For 8 crystals of space group P-42m I have computed the longitudinal speed of sound, Poisson's ratio, transverse speed of sound and maximum zone-centre phonon frequency without LO shift with PET-OMAD-S, using UPET. The results are collected in the table below.

| crystal | longitudinal speed of sound (km/s) | Poisson's ratio | transverse speed of sound (km/s) | max. phonon at Γ, no LO shift (cm⁻¹) |
|---|---|---|---|---|
| Ag2HgI4 | 1.803 | 0.3303 | 0.91 | 123 |
| Cu2HgI4 | 2.350 | 0.3143 | 1.22 | 151 |
| Ga4SbAs2P | 4.654 | 0.2488 | 2.69 | 322 |
| AlGaIn2As4 | 4.364 | 0.2902 | 2.37 | 326 |
| AlGa2InAs4 | 4.552 | 0.2740 | 2.54 | 338 |
| Si14GePb | 6.434 | 0.2746 | 3.59 | 486 |
| Y6AlInN8 | 5.789 | 0.3762 | 2.58 | 603 |
| Sc6AlInN8 | 7.287 | 0.3536 | 3.47 | 671 |

There is a tendency, though not a strict one, for the longitudinal speed of sound to increase with the maximum zone-centre phonon frequency without LO shift. A counterexample: AlGaIn2As4 (maximum zone-centre phonon frequency without LO shift 326 cm⁻¹, longitudinal speed of sound 4.364 km/s) and Ga4SbAs2P (maximum zone-centre phonon frequency without LO shift 322 cm⁻¹, longitudinal speed of sound 4.654 km/s). The maximum zone-centre phonon frequency without LO shift of AlGaIn2As4 is higher, yet its longitudinal speed of sound is lower. I have separated the 4 crystals that contain indium from the rest. Their mean maximum zone-centre phonon frequency without LO shift is 484 cm⁻¹, against 270 cm⁻¹ for the others.